Results for crystals of space group C2/m: density and volume per atom

For 12 crystals of space group C2/m, density and volume per atom were calculated with PBEsol in SIESTA and are given in the table.

```
crystal    density (g/cm³)  volume per atom (Å³)
Bi                  10.602                  32.7
TaNbV2Se8            6.836                  20.4
Ba2LaTaO6            7.203                  15.9
TaP2                 8.629                  15.6
Y3Ga2N5              6.129                  12.9
Zr2CN                7.007                  12.4
Nb6C5                7.765                  12.0
Sc3InN4              5.468                  11.6
Ta2NbC3             12.345                  11.0
Ga2O3                5.830                  10.7
Al6C5                3.143                  10.7
Hf2SiN3             11.352                  10.4
```

In volume per atom, the table spanned 10.4 Å³ (Hf2SiN3) to 32.7 Å³ (Bi). Across these crystals, the density showed no clear dependence on the volume per atom. For each crystal, the mean atomic mass in u was divided by the volume per atom in Å³. Multiplying the result by 1.6605 converted it to a density in g/cm³.